# Crystals of space group Cmmm: mean nearest-neighbour distance, density and formation energy

For 17 crystals of space group Cmmm, mean nearest-neighbour distance, density and formation energy were calculated with PET-MAD-S 1.6, using UPET. The results are collected below. Mean atomic mass follows from the formula alone and is not a result of the calculations.

```
crystal     mean atomic mass (u)  mean nearest-neighbour distance (Å)  density (g/cm³)  formation energy (eV/atom)
Zr2Ag                       96.8                                3.013            7.781                       0.045
Zr3HfC2N2                   63.0                                2.307            8.385                      -1.573
TiSiC                       29.3                                1.966            4.167                      -0.098
LiZn                        36.2                                2.596            4.216                      -0.213
AlAg                        67.4                                2.733            6.679                       0.021
TiW                        115.9                                2.725           11.932                      -0.055
LiTa2AgS6                   66.9                                2.489            5.482                      -0.811
CaMgC4                      18.7                                1.615            2.037                       0.048
Mg2AlTlCl8                  47.0                                2.372            2.858                      -1.733
HfTa3                      180.3                                2.855           15.765                       0.078
YAl2InN4                    39.2                                2.223            5.787                      -0.861
Mg2AlTlI8                  107.9                                2.885            4.695                      -0.987
Pb4Te3S                    155.5                                3.105            8.304                      -0.315
TiTaSi2                     71.2                                2.567            7.808                      -0.368
Cd2PbS3                     88.0                                2.644            5.772                      -0.472
Ga7InN8                     44.7                                2.079            7.559                      -0.142
Mg2AlTlBr8                  76.6                                2.645            4.295                      -1.404
```

The highest formation energy belongs to HfTa3 with 0.078 eV/atom, the lowest formation energy to Mg2AlTlCl8 with -1.733 eV/atom. Knowing the density of a crystal in this table says little about its formation energy. Down the group, the formation energy increases steadily: Mg2AlTlCl8 -1.733 eV/atom, Mg2AlTlBr8 -1.404 eV/atom, Mg2AlTlI8 -0.987 eV/atom. Zr3HfC2N2 and Pb4Te3S have nearly the same density (8.385 g/cm³ and 8.304 g/cm³) but clearly different formation energies (-1.573 eV/atom and -0.315 eV/atom). The mean formation energy is -1.375 eV/atom among the 3 crystals that contain thallium and -0.337 eV/atom among the others. Calculations of this kind do not show whether all of these crystals can be made. Some exist only on paper.